The change in volume per atom, distance to the site's neighbours, maximum atomic spin moment and maximum gap near the Fermi level given below were computed for 9 point defects in crystals that contain silicon at the r2SCAN level, with the unnamed plane-wave code used for all runs.

| crystal | crystal structure | defect | change in volume (%) | mean distance to neighbours (Å) | max. spin moment of an atom (μB) | max. gap near the Fermi level (eV) |
|---|---|---|---|---|---|---|
| HfSiN2O | P2_1 | In-doped, cell of 30 atoms | 4.187 | 2.09 | 0.50 | 3.1 |
| MgZnSi2N4 | Pc | C-doped, cell of 32 atoms | 1.117 | 1.82 | 0.37 | 2.6 |
| SiO2 | rutile | P-doped, +1% biaxial strain in the (001) plane, cell of 24 atoms | 3.901 | 2.04 | 0.31 | 1.8 |
| SiGeSnN4 | P2_1/m | Ga-doped, cell of 28 atoms | -1.909 | 1.92 | 0.25 | 2.2 |
| SiGe2Sn3N8 | Pm | Bi-doped, cell of 42 atoms | 1.310 | 2.18 | 0.24 | 0.3 |
| Y2Si2O7 | P2_1/m | Bi-doped, cell of 44 atoms | 1.908 | 2.09 | 0.24 | 3.6 |
| In2Si2O7 | Fd-3m | As-doped, cell of 44 atoms | 5.181 | 2.36 | 0.22 | 1.0 |
| ZnSiO3 | R-3 | In-doped, cell of 40 atoms | 3.759 | 2.10 | 0.10 | 3.9 |
| SiC | zinc blende | In-doped, cell of 54 atoms | 1.887 | 2.12 | 0.09 | 1.4 |

- Where a crystal has a larger maximum atomic spin moment than another, its distance to the site's neighbours is in most cases smaller.
- A counterexample is given by In-doped HfSiN2O and Ga-doped SiGeSnN4. Although In-doped HfSiN2O has the larger maximum atomic spin moment (0.50 μB against 0.25 μB), a larger distance to the site's neighbours is obtained for it (2.09 Å against 1.92 Å).
- Of the crystals listed, 4 contain nitrogen. Their mean maximum atomic spin moment is 0.34 μB, against 0.19 μB for the remainder.